**Table of density and volume per atom for crystals of space group P-6m2 that contain silver**

What follows is a table of density and volume per atom for 16 crystals of space group P-6m2 that contain silver, computed with PBE in VASP 6.6.1. Unlike the other columns, the mean atomic mass is simply worked out from the formula and is not a computed result. Volumes from PBE usually come out slightly larger than measured, so the densities are slightly too low.

```
crystal    density (g/cm³)  volume per atom (Å³)  mean atomic mass (u)
NdAgO4                6.59                  13.3                 52.68
InAgS                 5.87                  24.0                 84.92
PrAgC                 7.94                  18.2                 86.93
Zr4Ag                 6.26                  25.1                 94.55
CsAgAs                5.17                  33.8                105.23
K2In2Ag3              4.10                  36.5                 90.21
GaAgI3                4.81                  38.5                111.66
Be3AgRh4              9.13                  12.4                 68.32
Ag3Sb2                6.68                  28.2                113.43
AgRhF4                5.92                  13.4                 47.80
ZnAg2S2               5.95                  19.3                 69.05
Ag3B                  9.09                  15.3                 83.61
TaTl3Ag3             11.50                  23.1                159.67
Rb3Ag                 2.15                  70.3                 91.07
AgSn2SeI3             4.04                  47.2                114.99
Zr4AgSe3              7.15                  20.6                 88.71
```

TaTl3Ag3 has the highest density in the table, at 11.50 g/cm³. The lowest density belongs to Rb3Ag, at 2.15 g/cm³. The volume per atom and the density mostly move in opposite directions here, with a larger volume per atom usually meaning a lower density. The tendency does not hold for TaTl3Ag3 and NdAgO4. Although TaTl3Ag3 has a larger volume per atom (23.1 Å³ against 13.3 Å³), its density (11.50 g/cm³) is higher than that of NdAgO4 (6.59 g/cm³). TaTl3Ag3 has the larger volume per atom, yet it is the denser of the two. That is because its mean atomic mass is higher: 159.67 u for TaTl3Ag3 compared with 52.68 u for NdAgO4. Since density is mean atomic mass divided by volume per atom, this is enough to account for it.